### Crystals that contain vanadium: density, mean nearest-neighbour distance and Fermi velocity

For 9 crystals that contain vanadium I ran PBE calculations in ABINIT. The table shows the resulting density, mean nearest-neighbour distance and Fermi velocity.

| crystal | density (g/cm³) | mean nearest-neighbour distance (Å) | mean Fermi velocity (×10⁵ m/s) |
|---|---|---|---|
| TaV (R-3m) | 11.624 | 2.81 | 3.569 |
| NbV (CsCl type) | 7.517 | 2.74 | 3.922 |
| TaVMo (P3m1) | 11.427 | 2.69 | 3.780 |
| VFe (CsCl type) | 7.371 | 2.50 | 3.140 |
| VMn (CsCl type) | 7.417 | 2.49 | 4.885 |
| VN (NiAs type) | 6.203 | 2.07 | 2.411 |
| VN (WC type) | 6.263 | 2.06 | 2.436 |
| VN (P4/nmm) | 6.168 | 2.04 | 4.528 |
| VB2 (P6/mmm) | 5.125 | 1.92 | 4.794 |

The density and the mean nearest-neighbour distance follow each other fairly well: a higher density mostly means a larger mean nearest-neighbour distance, with some exceptions. One case that doesn't fit is TaVMo compared with NbV. The density of TaVMo is 11.427 g/cm³ and that of NbV is 7.517 g/cm³, but the mean nearest-neighbour distance of TaVMo (2.69 Å) is smaller than the 2.74 Å of NbV. The 3 crystals that contain nitrogen have a mean density of 6.211 g/cm³, the others one of 8.414 g/cm³.